The table lists the surface energy, mean nearest-neighbour distance, electron affinity and band gap of 9 films that contain oxygen, all calculated with PBEsol in Quantum ESPRESSO.

```
crystal          crystal structure    film  surface energy (J/m²)  mean nearest-neighbour distance (Å)  electron affinity (eV)  band gap (eV)
ZnHgO2(11-20)                 P3m1  10.0 Å                  0.352                                1.954                     5.5           0.69
TiO2(110)                 P4_2/mnm   6.5 Å                  0.450                                1.846                     5.1           2.40
YNbO4(001)                    P2/c   7.9 Å                  1.003                                1.934                     3.6           3.57
BaSrZrTiO6(100)                I-4   8.6 Å                  1.135                                2.057                     3.2           2.83
ZrHfO4(110)                 I4_1/a   7.1 Å                  1.149                                2.008                     2.3           3.56
SnO2(110)                   rutile  10.1 Å                  1.208                                2.028                     6.5           0.79
Ti2N2O(010)                     Cc   5.1 Å                  1.409                                1.863                     4.2           1.75
BeO(110)                  P4_2/mnm   8.2 Å                  1.595                                1.575                     1.8           5.35
HfO2(010)                   P2_1/c   7.8 Å                  2.710                                2.008                     1.9           1.85
```

At the top of the band gap range stands BeO(110) with 5.35 eV. At the bottom stands ZnHgO2(11-20) with 0.69 eV. Crystals with a larger band gap mostly have a smaller electron affinity. YNbO4(001) and HfO2(010) go against this tendency. YNbO4(001) has the larger band gap (3.57 eV against 1.85 eV), yet its electron affinity, 3.6 eV, is larger than that of HfO2(010), 1.9 eV.